The table lists the density and volume per atom of 6 crystals of space group P-3m1, calculated with PBE+D3(BJ) in GPAW.

```
crystal	density (g/cm³)	volume per atom (Å³)
TiSn2S6	4.181	21.08
ZrSn2S6	4.340	22.15
HfSn2S6	5.059	22.18
TiTeS	5.187	22.15
ZrSn4Se10	5.945	25.25
PtSb2	10.599	22.91
```

The density of PtSb2 is the highest in the table, at 10.599 g/cm³, and that of TiSn2S6 the lowest, at 4.181 g/cm³. Where the density is higher, the volume per atom is mostly larger too. TiTeS and HfSn2S6 run against this: TiTeS has the higher density (5.187 g/cm³ against 5.059 g/cm³), yet its volume per atom is smaller, 22.15 Å³ against 22.18 Å³. Density (g/cm³) = 1.6605 × mean atomic mass (u) / volume per atom (Å³). Along the series TiSn2S6 4.181 g/cm³, ZrSn2S6 4.340 g/cm³, HfSn2S6 5.059 g/cm³, where one element moves down its group, the density rises at every step.